Crystals of space group Cm that contain nitrogen and their density, band gap and volume per atom

Below you'll find 8 crystals of space group Cm that contain nitrogen with their density, band gap and volume per atom. These are calculated values. The method was PBE, run in the unnamed code. Mean atomic mass needs no calculation here. The formula alone gives it.

| crystal | mean atomic mass (u) | density (g/cm³) | band gap (eV) | volume per atom (Å³) |
|---|---|---|---|---|
| Zr2HfTiN4 | 58 | 8.4 | 0.00 | 11.468 |
| ScAlIn4N6 | 51 | 5.8 | 0.72 | 14.777 |
| ScGa3In2N6 | 47 | 5.8 | 1.00 | 13.603 |
| Y4AlGaN6 | 45 | 4.8 | 1.73 | 15.571 |
| Ga3In3B2N8 | 43 | 5.9 | 0.18 | 12.146 |
| Nb2V2CN3 | 43 | 7.1 | 0.00 | 10.056 |
| Sc3AlGa2N6 | 32 | 4.2 | 2.43 | 12.749 |
| Al2B3P2N3 | 19 | 3.1 | 0.73 | 10.221 |

Crystals with a larger band gap mostly have a lower density. It is a tendency, not a strict rule. Y4AlGaN6 and Al2B3P2N3 go against this. Y4AlGaN6 has the larger band gap, 1.73 eV against 0.73 eV. Yet its density is higher, 4.8 g/cm³ against 3.1 g/cm³.